### Calculated formation energy and effective hole mass of crystals that contain selenium

For 14 crystals that contain selenium we compute the formation energy and effective hole mass with LDA in VASP. The table gives the values.

```
crystal              formation energy (eV/atom)  hole mass (mₑ)
Ge2SnTe2Se (P3m1)                        −0.195           0.095
Bi2Sb2Te2Se3S (R3m)                      −0.238           0.112
Mg2Hg2Te2SeS (Pmm2)                      −0.610           0.158
ZnCdSe2 (P3m1)                           −0.570           0.192
Zn4TeSe3 (Cm)                            −0.569           0.232
Zn3BeCd4Se8 (Pm)                         −0.576           0.247
MgCd4SeS4 (I-4m2)                        −0.812           0.338
MgZnCd4SeS5 (Pm)                         −0.800           0.339
CdPbTeSe (P3m1)                          −0.268           0.347
Mg3ZnSe4 (P3m1)                          −1.083           0.413
GaInSe3 (Cm)                             −0.444           0.648
Mg7Te5SeS (Cm)                           −0.973           0.668
LiY3TeSeS3 (P-6)                         −1.413           0.709
Li3PSe2S2 (Fmm2)                         −0.889           0.949
```

The formation energy spans from −1.413 eV/atom for LiY3TeSeS3 to −0.195 eV/atom for Ge2SnTe2Se. The effective hole mass and the formation energy tend to run in opposite directions: where the effective hole mass is larger, the formation energy is usually lower. A comparison of CdPbTeSe and Mg2Hg2Te2SeS runs against this tendency. CdPbTeSe has the larger effective hole mass of the two (0.347 mₑ against 0.158 mₑ), while its formation energy (−0.268 eV/atom) is higher than that of Mg2Hg2Te2SeS (−0.610 eV/atom). GaInSe3 and MgCd4SeS4 contradict the tendency too. The effective hole mass is 0.648 mₑ for GaInSe3 and 0.338 mₑ for MgCd4SeS4, so GaInSe3 has the larger effective hole mass, yet the formation energy of GaInSe3, at −0.444 eV/atom, is higher than the value of −0.812 eV/atom for MgCd4SeS4.

We do not establish here that all of these crystals can be made. Some of them exist only on paper.